**Crystals that contain iron and their calculated Young's modulus, density and minimum optical phonon frequency**

Using LAMMPS at the MEAM level, the Young's modulus, density and minimum optical phonon frequency were computed for 17 crystals that contain iron, and the table below reports them. The mean atomic mass listed here is derived from the formula, not computed by the workflow.

| crystal | Young's modulus (GPa) | density (g/cm³) | mean atomic mass (u) | min. optical phonon at Γ (cm⁻¹) |
|---|---|---|---|---|
| Mn3Fe5 (Im-3m) | 201 | 7.72 | 55.50 | 99.7 |
| Mn3Fe13 (P4/mmm) | 212 | 7.82 | 55.67 | 103.0 |
| Fe4Ni (C2/m) | 193 | 8.03 | 56.41 | 128.4 |
| Fe2Ni (I4/mmm) | 164 | 8.12 | 56.79 | 166.8 |
| Fe4CoNi (Amm2) | 178 | 8.12 | 56.83 | 67.2 |
| MnFe2Co2 (Fmm2) | 171 | 8.19 | 56.90 | 45.4 |
| Fe3CoNi (Fmm2) | 180 | 8.24 | 57.03 | 67.3 |
| MnFeNi2 (Pmmm) | 183 | 8.17 | 57.04 | 125.1 |
| MnFeNi6 (Pmm2) | 196 | 8.50 | 57.87 | 140.5 |
| Fe3Co3Ni4 (P4mm) | 205 | 8.50 | 57.91 | 54.2 |
| Fe3CoNi8 (Pmmm) | 239 | 8.57 | 58.00 | 104.0 |
| Fe2Co4Ni (C2/m) | 190 | 8.50 | 58.02 | 130.1 |
| FeCo2Ni2 (I4/mmm) | 226 | 8.62 | 58.22 | 117.4 |
| FeCo9 (P-6m2) | 217 | 8.75 | 58.62 | 45.0 |
| FePd3 (Pmmm) | 126 | 10.92 | 93.78 | 101.9 |
| FePd3 (I4/mmm) | 125 | 10.94 | 93.78 | 127.4 |
| FePd3 (Pmmn) | 127 | 10.93 | 93.78 | 88.2 |

Looking at the minimum optical phonon frequency column, Fe2Ni stands at the top with 166.8 cm⁻¹, whereas FeCo9, at 45.0 cm⁻¹, has the lowest minimum optical phonon frequency of the table. No clear connection between the minimum optical phonon frequency and the Young's modulus can be seen in these results.